Calculated values: gap between filled and empty levels, maximum atomic spin moment and substitution energy of point defects in crystals that contain nitrogen

The table lists the calculated gap between filled and empty levels, maximum atomic spin moment and substitution energy of 9 point defects in crystals that contain nitrogen, obtained with r2SCAN+rVV10 in the unnamed plane-wave code.

| crystal | crystal structure | defect | gap between filled and empty levels (eV) | max. spin moment of an atom (μB) | substitution energy (eV) |
|---|---|---|---|---|---|
| TaNO | C2/m | Pb-doped, cell of 48 atoms | 0.690 | 0.60 | 8.617 |
| SiN2 | Pa-3 | Zn-doped, cell of 48 atoms | 0.117 | 0.22 | 5.630 |
| MnCN2 | R-3m | Ge-doped, cell of 32 atoms | 0.000 | 4.36 | 4.962 |
| CuPN2 | I-42d | Se-doped, cell of 40 atoms | 0.278 | 0.21 | 4.324 |
| ZnCN2 | I-42d | Ge-doped, cell of 32 atoms | 0.543 | 0.11 | 4.121 |
| AlIn3N4 | P-43m | Fe-doped, cell of 32 atoms | 0.354 | 3.61 | 3.296 |
| YGa2N3 | P3m1 | Zn-doped, cell of 24 atoms | 0.000 | 0.19 | 2.400 |
| Y2CN2O2 | P6_3/mmc | B-doped, cell of 42 atoms | 0.000 | 0.20 | 1.066 |
| Ge3N4 | P6_3/m | Mn-doped, cell of 42 atoms | 0.369 | 2.49 | 1.001 |

Pb-doped TaNO has the highest substitution energy in the table (8.617 eV), and Mn-doped Ge3N4 has the lowest substitution energy (1.001 eV). Across the table, the gap between filled and empty levels gives no clear indication of the substitution energy.

Only neutral defects are treated, and atoms are exchanged with the pure elements.